**Calculated density, volume per atom and band gap of crystals that contain indium**

We calculate the density, volume per atom and band gap of 11 crystals that contain indium with r2SCAN in the unnamed plane-wave code, and the following table reports the results.

```
crystal        structure  density (g/cm³)  volume per atom (Å³)  band gap (eV)
ScGa2InO6           Imm2            5.823                  11.3            3.0
Al2Ga2InN5          Imm2            5.355                  11.7            1.9
In2TeS4             I4/m            4.309                  26.7            1.9
Al5In2AsP6            Cm            3.338                  22.2            1.8
Y2Sc3In3N8          Cmm2            6.277                  12.7            1.8
Al2In4SbAs3P2         P1            4.815                  26.5            0.8
LuAl2InO6         P4/mmm            7.463                   9.8            0.2
Ga4In3As7            R3m            5.403                  25.2            0.2
InCu2Ag            F-43m            9.402                  15.4            0.0
In3SbTe2            Immm            6.794                  29.4            0.0
In2BiSb            P-4m2            6.313                  36.9            0.0
```

As a rule, though not without exception, the crystals with the higher density show the smaller band gap. Compare ScGa2InO6 with Al5In2AsP6. The density of ScGa2InO6 is higher (5.823 g/cm³ against 3.338 g/cm³), while its band gap is larger (3.0 eV against 1.8 eV). Consider Y2Sc3In3N8 and In2BiSb. Their density nearly coincides at 6.277 g/cm³ and 6.313 g/cm³, while the band gap takes the distinct values 1.8 eV and 0.0 eV. For the 3 crystals that contain arsenic, the density averages 4.519 g/cm³. The remaining crystals average 6.467 g/cm³.